**Crystals that contain zinc: volume per atom, Fermi velocity and density of states near the Fermi level**

The table below lists the volume per atom, Fermi velocity and density of states near the Fermi level of 6 crystals that contain zinc, all calculated with PBEsol in VASP 6.6.1.

| crystal | structure | volume per atom (Å³) | mean Fermi velocity (×10⁵ m/s) | DOS within 0.2 eV of the Fermi level (states/eV per atom) |
|---|---|---|---|---|
| Hf2ZnRe | Heusler | 17.261 | 3.970 | 0.511 |
| HfZnCu2 | Heusler | 14.091 | 6.113 | 0.324 |
| HgZnTe2 | P4/mmm | 25.107 | 7.845 | 0.445 |
| Zn2CuAu | Heusler | 13.965 | 13.732 | 0.237 |
| Sc2ZnSn | P4/mmm | 19.864 | 3.141 | 0.575 |
| ZnSnAsN | R3m | 18.737 | 4.315 | 0.334 |

Between Zn2CuAu, at 13.965 Å³, and HgZnTe2, at 25.107 Å³, lie the volumes per atom of all the other crystals. Where the density of states near the Fermi level is higher, the volume per atom tends to be larger too. The trend does not hold for Hf2ZnRe and HgZnTe2. The density of states near the Fermi level of Hf2ZnRe (0.511 states/eV per atom) exceeds that of HgZnTe2 (0.445 states/eV per atom), while the volume per atom of Hf2ZnRe (17.261 Å³) is smaller than the 25.107 Å³ of HgZnTe2.